## Calculated maximum zone-centre phonon frequency without LO shift, shear modulus and formation energy of crystals of space group C2/m

We calculated the maximum zone-centre phonon frequency without LO shift, shear modulus and formation energy of 11 crystals of space group C2/m with PBEsol. The runs were done in the unnamed code. The table shows the results.

| crystal | max. phonon at Γ, no LO shift (cm⁻¹) | shear modulus (GPa) | formation energy (eV/atom) |
|---|---|---|---|
| Al2Ga2SnO8 | 819.78 | 74.59 | -2.299 |
| Sc3Al2BN6 | 1300.91 | 87.66 | -1.285 |
| Ga4Ru3 | 267.93 | 38.25 | -0.040 |
| Al2NiRh | 384.19 | 65.05 | -0.561 |
| Ti4MoN5 | 622.89 | 176.38 | -1.628 |
| Y6ScAlN8 | 599.40 | 115.10 | -1.698 |
| Lu2Pb2O7 | 778.70 | 23.76 | -1.997 |
| Sc2Se3 | 299.81 | 27.48 | -1.667 |
| Ta2I | 179.30 | 58.30 | 0.378 |
| Sr4TaRhO8 | 851.05 | 75.96 | -2.641 |
| Ti3Pb2O8 | 661.55 | 40.55 | -2.536 |

Crystals with a higher formation energy mostly have a lower maximum zone-centre phonon frequency without LO shift. Sc3Al2BN6 is an exception. Its formation energy is higher than that of Ti3Pb2O8 (-1.285 eV/atom against -2.536 eV/atom). But its maximum zone-centre phonon frequency without LO shift is higher: 1300.91 cm⁻¹ against 661.55 cm⁻¹.